Computed formation energy, band gap and effective hole mass across crystals that contain antimony

Each of the 8 crystals that contain antimony in the table was calculated with PBEsol in VASP, and the columns give the resulting formation energy, band gap and effective hole mass.

```
crystal        structure  formation energy (eV/atom)  band gap (eV)  hole mass (mₑ)
Al3GaIn2SbAs5         Cm                       −0.27          0.492           0.106
Ga4SbAs2P          I-42m                       −0.27          0.464           0.081
AlGa3SbAs3            Cm                       −0.27          0.332           0.080
Na5CuSb2            R-3m                       −0.32          0.440           0.420
NaSrSb             P-62m                       −0.84          0.939           0.243
Ca8Sb4H2O         I4/mmm                       −1.28          0.679           0.352
Y2Bi3SbBr2O8        I4mm                       −2.13          0.923           1.009
Y2BiSb3Br2O8        I4mm                       −2.13          0.610           0.818
```

The effective hole mass ranges from 0.080 mₑ for AlGa3SbAs3 to 1.009 mₑ for Y2Bi3SbBr2O8. Most crystals with a higher formation energy show a smaller effective hole mass, although the pattern is not strict. Na5CuSb2 has a higher formation energy than NaSrSb (−0.32 eV/atom against −0.84 eV/atom), yet its effective hole mass is larger: 0.420 mₑ against 0.243 mₑ.